Calculation of band gaps for crystals that contain tellurium

The table lists the band gaps of 12 crystals that contain tellurium, as calculated at the HSE06 level with VASP. The calculations were based on structures relaxed in advance with r2SCAN. The column for the mean atomic mass is given by the formula and does not depend on the calculations.

| crystal | structure | mean atomic mass (u) | band gap (eV) |
|---|---|---|---|
| Pt2TeSe | P4/mmm | 149 | 0.000 |
| Zn6Te5Se | Cmmm | 92 | 0.000 |
| PdPtTe4 | P2_1/c | 135 | 0.000 |
| PtSnTe4 | P2/m | 137 | 0.000 |
| Tl2Te | CdI2 type | 179 | 0.419 |
| In2CuAuTe4 | I-4 | 125 | 0.548 |
| Zn2Hg3Te5 | Imm2 | 137 | 0.566 |
| Cd4TeSe2S | Pm | 96 | 1.295 |
| Rb2Cu2TeSe | P4mm | 84 | 1.400 |
| Ca2GaCuTe4 | I-42m | 90 | 1.663 |
| Mg5Te4S | R3m | 66 | 2.708 |
| KNa3Te2O6 | P-3 | 38 | 4.770 |

For the 3 entries that contain platinum, the band gap averages 0.000 eV. The remaining entries average 1.485 eV. A tendency is observed for the band gap to be smaller where the mean atomic mass is higher.

Zn2Hg3Te5 goes against this: its mean atomic mass is higher than that of Zn6Te5Se (137 u against 92 u), yet its band gap is larger (0.566 eV against 0.000 eV). An exception is likewise recorded for Tl2Te relative to PdPtTe4. The higher mean atomic mass belongs to Tl2Te, at 179 u against 135 u, yet a band gap of 0.419 eV is obtained for Tl2Te, which is larger than the 0.000 eV of PdPtTe4.